Crystals of two elements and their calculated Fermi velocity and density of states near the Fermi level

I ran LDA calculations in FLEUR for 16 crystals of two elements, and the table gives the resulting Fermi velocity and density of states near the Fermi level. Structural relaxation was carried out separately, with r2SCAN, prior to these calculations. The mean atomic mass follows from the formula alone and was not calculated.

```
crystal     structure  mean atomic mass (u)  mean Fermi velocity (×10⁵ m/s)  DOS within 0.2 eV of the Fermi level (states/eV per atom)
Al2Cu    antifluorite                  39.2                          11.321                                                      0.283
V3Pt       Cu3Au type                  87.0                           2.773                                                      1.565
IrRu3            Pmm2                 123.9                           5.823                                                      0.810
SiC         rock salt                  20.0                           4.733                                                      0.137
TiN         rock salt                  30.9                           7.100                                                      0.416
LaAu2          P6/mmm                 177.6                           4.511                                                      0.786
NiRu           P4/mmm                  79.9                           3.668                                                      1.389
Ta3Nb            Cmmm                 158.9                           4.443                                                      1.476
FeCo3      Cu3Au type                  58.2                           2.579                                                      1.329
RhRu3            Pmm2                 101.5                           5.071                                                      0.893
TiCu           P4/nmm                  55.7                           3.852                                                      0.622
HfP2           P6/mmm                  80.1                           7.228                                                      0.620
TiMo        CsCl type                  71.9                           4.167                                                      1.741
BAs         rock salt                  42.9                          12.156                                                      0.393
TaMo             Cmmm                 138.4                           6.758                                                      0.710
CdTe        rock salt                 120.0                           5.713                                                      0.508
```

Crystals with a higher Fermi velocity tend to have a lower density of states near the Fermi level, although the trend is not strict. An exception is HfP2: its Fermi velocity (7.228 ×10⁵ m/s) is higher than that of SiC (4.733 ×10⁵ m/s), yet its density of states near the Fermi level (0.620 states/eV per atom) is higher than that of SiC (0.137 states/eV per atom).

A comparison of RhRu3 with TiCu also runs against the trend. With 5.071 ×10⁵ m/s against 3.852 ×10⁵ m/s, RhRu3 has the higher Fermi velocity, but its density of states near the Fermi level of 0.893 states/eV per atom is higher than that of TiCu, which is 0.622 states/eV per atom. The Fermi velocity ranges from 2.579 ×10⁵ m/s for FeCo3 to 12.156 ×10⁵ m/s for BAs.